# Calculated formation energy and density for crystals of space group Amm2

Listed are 12 crystals of space group Amm2 with their formation energy and density, all calculated with PBEsol as implemented in VASP.

| crystal | formation energy (eV/atom) | density (g/cm³) |
|---|---|---|
| GePN3 | −0.284 | 4.1 |
| Sr2ZrRuO6 | −2.607 | 5.9 |
| ScHf5FeSb2 | −0.480 | 11.3 |
| AuPd5Sn2 | −0.451 | 12.5 |
| Ca2GaSi | −0.549 | 3.0 |
| Sc3ZrB2C4 | −0.648 | 4.2 |
| Fe9NiPdPt | 0.048 | 10.0 |
| Nb3Ag2TeS6 | −0.918 | 6.0 |
| Li4Si2PN3 | −0.279 | 1.6 |
| KHf2AsO6 | −2.679 | 6.9 |
| Ti2NbVSi8 | −0.550 | 4.6 |
| CoRh | 0.067 | 11.1 |

The table gives no sign of a systematic relation between formation energy and density. CoRh has the highest formation energy in the table (0.067 eV/atom), and KHf2AsO6 has the lowest formation energy (−2.679 eV/atom).